The lattice thermal conductivity at 300 K and birefringence of the 8 crystals of three elements in the following table are calculated values, obtained with PBEsol as implemented in the unnamed code.

| crystal | structure | lattice thermal conductivity at 300 K (W/(m K)) | birefringence, extraordinary less ordinary index |
|---|---|---|---|
| Al6AsN5 | P31m | 45.5 | 0.091 |
| KTaO3 | cubic perovskite | 14.9 | 0.000 |
| CaIn2O4 | spinel | 13.8 | 0.000 |
| MgTiO3 | R3c | 11.3 | -0.115 |
| LaVO4 | I4_1/amd | 7.7 | 0.231 |
| Sr3SeS2 | P-3m1 | 6.8 | -0.004 |
| Hf3TiO8 | P-43m | 3.8 | 0.000 |
| RbZnF3 | cubic perovskite | 2.9 | 0.000 |

At one end of the range stands LaVO4, whose birefringence of 0.231 is the highest in the table, and at the other end MgTiO3, with -0.115. Within this set, knowing the birefringence of a crystal says little about its lattice thermal conductivity at 300 K.